## Computed ionisation energy, electron affinity and minimum direct gap of films that contain titanium

This table covers 8 films that contain titanium. The ionisation energy, electron affinity and minimum direct gap shown for each were calculated with LDA, with VASP 6.6.1 as the code. Before these calculations, all structures were relaxed with PBEsol.

```
crystal         crystal structure                    film  ionisation energy (eV)  electron affinity (eV)  minimum direct gap (eV)
Ti3SO5(001)                     –  14 Å, S at the surface                   7.342                     5.5                     2.13
ZrTiO4(100)                  C2/m                   6.1 Å                   7.941                     4.4                     3.58
TiSiO4(100)                Pmn2_1                   8.4 Å                   6.542                     4.4                     2.17
Ti3Zn2O8(0001)               R-3m                   4.7 Å                   6.828                     4.3                     2.50
TiC(110)              zinc blende                   6.7 Å                   4.042                     3.7                     0.48
TiSiC2(11-20)                P3m1                   9.7 Å                   4.551                     3.7                     0.91
Ti2N2O(010)                Cmc2_1                  12.0 Å                   4.931                     3.0                     1.98
HfTiO4(001)                  P2_1                   5.0 Å                   5.012                     2.5                     2.71
```

For the minimum direct gap, the range runs from 0.48 eV for TiC(110) up to 3.58 eV for ZrTiO4(100). There is a tendency for a higher ionisation energy to come with a larger minimum direct gap, with some exceptions. One exception is Ti3SO5(001) compared with HfTiO4(001): Ti3SO5(001) has the higher ionisation energy of the two (7.342 eV against 5.012 eV), yet its minimum direct gap is smaller (2.13 eV against 2.71 eV).